Listed are 7 point defects in crystals that contain indium with their maximum atomic spin moment and maximum gap near the Fermi level, all calculated with HISS as implemented in the unnamed code.

| crystal | crystal structure | defect | max. spin moment of an atom (μB) | max. gap near the Fermi level (eV) |
|---|---|---|---|---|
| In2Si2O7 | C2/m | Hg-doped, cell of 33 atoms | 0.31 | 3.441 |
| InAs | zinc blende | 12.5% Nb | 1.43 | 0.836 |
| Na3InP2O8 | C2/m | N-doped, cell of 42 atoms | 0.59 | 3.961 |
| Mg2InPN4 | Pmn2_1 | Ge-doped, cell of 64 atoms | 0.12 | 2.520 |
| In2S3 | R-3c | Fe-doped, cell of 40 atoms | 4.10 | 2.321 |
| In2O3 | R-3c | 3.57% Li | 0.62 | 1.703 |
| InGaZnO4 | R3m | Ag-doped, cell of 28 atoms | 0.91 | 2.487 |

Fe-doped In2S3 has the largest maximum atomic spin moment in the table (4.10 μB), and Ge-doped Mg2InPN4 has the smallest maximum atomic spin moment (0.12 μB). In general, the maximum atomic spin moment is smaller where the maximum gap near the Fermi level is larger. The tendency does not hold for N-doped Na3InP2O8 and Ge-doped Mg2InPN4. With a larger maximum gap near the Fermi level (3.961 eV against 2.520 eV), N-doped Na3InP2O8 still has a larger maximum atomic spin moment (0.59 μB against 0.12 μB). The 4 crystals that contain oxygen have a mean maximum atomic spin moment of 0.61 μB, the others one of 1.88 μB.